This table lists the elastic constant C12, elastic constant C13 and maximum zone-centre phonon frequency without LO shift of 6 crystals that contain cobalt. All values were calculated with PET-MAD-S 1.6 in UPET 0.3.1.

<table>
<tr><th>crystal</th><th>structure</th><th>C12 (GPa)</th><th>C13 (GPa)</th><th>max. phonon at Γ, no LO shift (cm⁻¹)</th></tr>
<tr><td>Co2BrN</td><td>P-4m2</td><td>35.43</td><td>70</td><td>659.81</td></tr>
<tr><td>Co2NF</td><td>P-4m2</td><td>51.50</td><td>173</td><td>797.97</td></tr>
<tr><td>CoCuSeO</td><td>R3m</td><td>66.20</td><td>85</td><td>659.68</td></tr>
<tr><td>CoPdSeO</td><td>R3m</td><td>94.61</td><td>93</td><td>584.38</td></tr>
<tr><td>Co2IN</td><td>P-4m2</td><td>112.89</td><td>54</td><td>558.19</td></tr>
<tr><td>CoPtSeO</td><td>R3m</td><td>122.77</td><td>111</td><td>623.10</td></tr>
</table>

In most cases a higher elastic constant C12 goes with a lower maximum zone-centre phonon frequency without LO shift. Take Co2NF and Co2BrN. The elastic constant C12 of Co2NF is higher, 51.50 GPa against 35.43 GPa. But its maximum zone-centre phonon frequency without LO shift is higher, 797.97 cm⁻¹ against 659.81 cm⁻¹. The maximum zone-centre phonon frequency without LO shift spans a range from 558.19 cm⁻¹ for Co2IN to 797.97 cm⁻¹ for Co2NF.